A table of calculated maximum gap near the Fermi level, distance to the site's neighbours and maximum atomic spin moment for point defects in crystals that contain indium

Calculations with r2SCAN in the unnamed code gave the maximum gap near the Fermi level, distance to the site's neighbours and maximum atomic spin moment for 6 point defects in crystals that contain indium, which are tabulated below.

\begin{tabular}{lrrrrr}
\hline
crystal & crystal structure & defect & max. gap near the Fermi level (eV) & mean distance to neighbours (Å) & max. spin moment of an atom (μB) \\
\hline
TaInO4 & P2/c & 3.12\% H & 3.6 & 2.1099 & 0.14 \\
InBO3 & R-3c & N-doped, cell of 40 atoms & 2.0 & 1.4522 & 0.45 \\
YScInN3 & I4mm & C-doped, cell of 30 atoms & 0.4 & 2.3843 & 0.52 \\
Mg2InSbN4 & Pmn2\_1 & Na-doped, cell of 64 atoms & 1.1 & 2.2998 & 0.58 \\
In2O3 & R-3c & 25\% Au & 0.5 & 2.2264 & 0.89 \\
GaInN2 & P-4m2 & 25\% Eu, −0.5\% biaxial strain in the (001) plane & 0.3 & 2.2339 & 5.99 \\
\hline
\end{tabular}

- Among these crystals, the distance to the site's neighbours was largest for C-doped YScInN3, with 2.3843 Å, and smallest for N-doped InBO3, with 1.4522 Å.
- The data showed a general tendency for the maximum gap near the Fermi level to be smaller where the distance to the site's neighbours was larger.
- Against this tendency, the distance to the site's neighbours of TaInO4 with 3.12% H (2.1099 Å) exceeded that of N-doped InBO3 (1.4522 Å), while the maximum gap near the Fermi level of TaInO4 with 3.12% H, at 3.6 eV, was larger than that of N-doped InBO3, at 2.0 eV.
- The 3 crystals that contain oxygen had a mean distance to the site's neighbours of 1.9295 Å, compared with 2.3060 Å for the others.